The mean nearest-neighbour distance, formation energy and density of crystals of space group P6_3/mmc

What follows is a table of 13 crystals of space group P6_3/mmc. For each, the mean nearest-neighbour distance, formation energy and density come from calculations with PET-OMat-S, carried out in UPET.

| crystal | mean nearest-neighbour distance (Å) | formation energy (eV/atom) | density (g/cm³) |
|---|---|---|---|
| LiYTa | 2.8176 | 0.4531 | 7.330 |
| PdPt2 | 2.6311 | 0.1110 | 17.430 |
| Ag3As | 2.9320 | 0.0737 | 9.146 |
| NiRuGe | 2.4810 | −0.0674 | 9.734 |
| V3Ge | 2.5767 | −0.2099 | 6.810 |
| Ti3Al | 2.8209 | −0.2781 | 4.231 |
| ZrNb2C | 2.4403 | −0.2958 | 7.244 |
| YCrGe3 | 2.5967 | −0.3413 | 6.530 |
| MgCuP | 2.4630 | −0.3992 | 4.203 |
| PrAuSn | 2.9639 | −0.7939 | 9.722 |
| SrCuP | 2.6532 | −0.8305 | 4.810 |
| La2Al2I | 3.0019 | −0.8475 | 5.133 |
| CaCuP | 2.5692 | −0.8770 | 4.027 |

The formation energy ranges from −0.8770 eV/atom for CaCuP up to 0.4531 eV/atom for LiYTa. Crystals with a higher formation energy tend to have a higher density as well.

The tendency does not hold everywhere. Compared with PrAuSn, V3Ge has a higher formation energy (−0.2099 eV/atom against −0.7939 eV/atom) but a lower density (6.810 g/cm³ against 9.722 g/cm³). Going down a group of the periodic table for one element, as in MgCuP −0.3992 eV/atom, CaCuP −0.8770 eV/atom, SrCuP −0.8305 eV/atom, the formation energy changes without a uniform trend. Of the crystals in the table, 3 contain phosphorus. Their mean formation energy is −0.7022 eV/atom, against −0.2196 eV/atom for the others.